Computed values for films that contain titanium: work function and mean nearest-neighbour distance

With PBEsol in Quantum ESPRESSO, the work function and mean nearest-neighbour distance were calculated for 10 films that contain titanium. The results are listed in the table.

| crystal | crystal structure | film | work function (eV) | mean nearest-neighbour distance (Å) |
|---|---|---|---|---|
| TiAs(11-20) | NiAs type | 3.6 Å | 4.812 | 2.48 |
| Ti2NbW3C6(010) | C2/m | 13.8 Å | 4.395 | 2.12 |
| TiSiGe(010) | C2/c | 4.2 Å | 4.573 | 2.53 |
| TiPdSi2(100) | Pmn2_1 | 5.9 Å | 4.614 | 2.49 |
| TiNbO4(100) | I-4m2 | 3.9 Å | 3.980 | 1.87 |
| TiTaRu2(110) | P4/mmm | 6.5 Å | 4.681 | 2.63 |
| TiN(001) | rock salt | 8.4 Å | 2.820 | 2.03 |
| TiTa2C3(001) | Immm | 4.7 Å | 4.242 | 2.15 |
| Ti2Co2NiSi4(11-20) | P3m1 | 7.5 Å | 4.346 | 2.30 |
| TiNiGe(001) | Pnma | 10.6 Å | 3.986 | 2.42 |

The work function ranges from 2.820 eV for TiN(001) to 4.812 eV for TiAs(11-20). When the crystals are compared, a larger work function is usually matched by a larger mean nearest-neighbour distance. One exception is Ti2NbW3C6(010) compared with TiNiGe(001): Ti2NbW3C6(010) has the larger work function of the two (4.395 eV against 3.986 eV), yet its mean nearest-neighbour distance is smaller (2.12 Å against 2.42 Å).